Listed below are Fermi velocity and density for 6 crystals of space group P3m1. None of the values is measured, since all come from PBEsol calculations in GPAW 26.7.0.

```
crystal,mean Fermi velocity (×10⁵ m/s),density (g/cm³)
Hf2AlCu,3.389,10.3
Sn3C,6.086,6.7
Ti2AlCu,2.653,5.1
Ni2SeS,4.033,5.7
InCoAu2,2.841,14.2
InCuO2,1.952,6.4
```

Knowing the density of a crystal in this table says little about its Fermi velocity. Across the table, the density is highest for InCoAu2 and lowest for Ti2AlCu. The two values are 14.2 g/cm³ and 5.1 g/cm³.